Calculated maximum gap near the Fermi level, maximum shift of a host atom and defect formation energy of point defects in crystals that contain nitrogen

The table lists the maximum gap near the Fermi level, maximum shift of a host atom and defect formation energy of 6 point defects in crystals that contain nitrogen. All values were calculated with PBE+D3(BJ) in the unnamed plane-wave code.

```
crystal       crystal structure                                                                       defect  max. gap near the Fermi level (eV)  max. shift of a host atom (Å)  defect formation energy (eV)
HfBrN                      Pmmn                                           N-on-Br antisite, cell of 24 atoms                                 1.5                           0.07                          5.42
HfNCl                      R-3m  Li interstitial, +1.6% biaxial strain in the (0001) plane, cell of 25 atoms                                 2.1                           0.08                         -0.87
BiSbN2F2                   C2/c                                          Bi-on-Sb antisite, cell of 24 atoms                                 1.1                           0.20                          1.68
Al2GaInN4                 P-42m                                          In-on-Al antisite, cell of 32 atoms                                 1.7                           0.22                          3.15
AlB2PN2                      Cm                                                  P vacancy, cell of 35 atoms                                 0.7                           0.60                          3.08
Zr2TiSnN4Cl4               Fmm2                                            Zr interstitial, cell of 37 atoms                                 0.6                           0.94                         -1.52
```

- Crystals with a larger maximum shift of a host atom tend to have a smaller maximum gap near the Fermi level.
- The Li interstitial in HfNCl and the N-on-Br antisite in HfBrN go against this. Although the Li interstitial in HfNCl has the larger maximum shift of a host atom of the two (0.08 Å and 0.07 Å), its maximum gap near the Fermi level of 2.1 eV is larger than the 1.5 eV of the N-on-Br antisite in HfBrN.
- The Zr interstitial in Zr2TiSnN4Cl4 has the largest maximum shift of a host atom in the table, 0.94 Å. The smallest maximum shift of a host atom belongs to the N-on-Br antisite in HfBrN, at 0.07 Å.

Each defect is neutral, and its energy assumes that atoms are exchanged with the pure elements.